### Table of change in volume per atom and substitution energy for mercury-doped crystals

Each row is one of 8 mercury-doped crystals. The columns give the change in volume per atom and substitution energy. These are calculated values (PBE, Quantum ESPRESSO).

```
crystal    crystal structure                                                                defect  change in volume (%)  substitution energy (eV)
AlGaIn2O6                 R3                                            Hg-doped, cell of 40 atoms                 3.575                     8.524
Al2GaN3               Cmc2_1                                            Hg-doped, cell of 24 atoms                 3.556                     5.231
Al2PN                   P3m1                                            Hg-doped, cell of 36 atoms                 1.794                     2.028
GaIn2As2P               P3m1                                            Hg-doped, cell of 24 atoms                 1.557                     1.423
TiGaCu6               P4/mmm                                            Hg-doped, cell of 32 atoms                 1.530                     0.901
MgCd2S3               P6_3mc                                            Hg-doped, cell of 36 atoms                 0.159                     1.065
Cd2SeS                  P3m1  Hg-doped, −2.4% biaxial strain in the (0001) plane, cell of 36 atoms                 0.154                     0.945
LaIn5Ir               P4/mmm                                            Hg-doped, cell of 28 atoms                -0.184                     0.055
```

The change in volume per atom spans from -0.184 % for Hg-doped LaIn5Ir to 3.575 % for Hg-doped AlGaIn2O6. As a rule, a higher substitution energy comes with a larger change in volume per atom. There may be exceptions. The trend is not strict. For Hg-doped MgCd2S3 the substitution energy is 1.065 eV, for Hg-doped TiGaCu6 it is 0.901 eV. So Hg-doped MgCd2S3 has the higher substitution energy. But the change in volume per atom of Hg-doped MgCd2S3 (0.159 %) is smaller than that of Hg-doped TiGaCu6 (1.530 %). Each defect is neutral. Its energy counts atoms that are exchanged with the pure elements.